This table holds calculated values of Debye temperature and minimum optical phonon frequency for 7 crystals with the half-Heusler structure that contain tin. The calculations used PBEsol and were run in SIESTA 5.4.2.

```
crystal	elastic Debye temperature (K)	min. optical phonon at Γ (cm⁻¹)
LiScSn	323.22	169.59
ScAuSn	265.91	161.21
InNiSn	285.33	147.93
InPtSn	205.20	136.41
LuAuSn	234.89	132.33
InAuSn	156.22	118.78
KInSn	184.59	118.25
```

At the top of the Debye temperature range stands LiScSn with 323.22 K. At the bottom stands InAuSn with 156.22 K. The Debye temperature and the minimum optical phonon frequency tend to move together. Where the Debye temperature is higher, the minimum optical phonon frequency is mostly higher too. InNiSn and ScAuSn go against this tendency. InNiSn has the higher Debye temperature (285.33 K against 265.91 K), yet its minimum optical phonon frequency, 147.93 cm⁻¹, is lower than that of ScAuSn, 161.21 cm⁻¹. The 4 crystals that contain indium have a mean Debye temperature of 207.83 K, the others one of 274.67 K.